### Calculated gap between filled and empty levels, change in volume per atom, maximum atomic spin moment and distance to the site's neighbours of point defects in crystals that contain oxygen

For 6 point defects in crystals that contain oxygen, gap between filled and empty levels, change in volume per atom, maximum atomic spin moment and distance to the site's neighbours were computed. The method was r2SCAN, and the program was the unnamed code. The table shows the results.

\begin{tabular}{lrrrrrr}
\hline
crystal & crystal structure & defect & gap between filled and empty levels (eV) & change in volume (\%) & max. spin moment of an atom (μB) & mean distance to neighbours (Å) \\
\hline
Ca2VO3 & C2/m & Ti-doped, cell of 48 atoms & 0.6 & 0.16 & 2.3 & 2.216 \\
Ta2O5 & Cmmm & 12.5\% Pd & 0.0 & -0.56 & 0.3 & 1.963 \\
ScVO4 & I4\_1/a & In-doped, cell of 24 atoms & 0.8 & 5.65 & 0.6 & 2.079 \\
SiO2 & rutile & 25\% Na & 0.0 & 22.34 & 0.7 & 2.142 \\
LiNbO3 & R3c & Si-doped, cell of 40 atoms & 0.1 & -0.60 & 0.3 & 1.813 \\
TaNO & C2/m & Ir-doped, cell of 36 atoms & 0.6 & -0.43 & 0.7 & 2.001 \\
\hline
\end{tabular}

The change in volume per atom is largest for SiO2 with 25% Na (22.34 %) and smallest for Si-doped LiNbO3 (−0.60 %). A larger change in volume per atom mostly goes with a larger distance to the site's neighbours. In-doped ScVO4 and Ti-doped Ca2VO3 break the trend. The change in volume per atom is larger for In-doped ScVO4 (5.65 %) than for Ti-doped Ca2VO3 (0.16 %). The distance to the site's neighbours is smaller for In-doped ScVO4 (2.079 Å) than for Ti-doped Ca2VO3 (2.216 Å).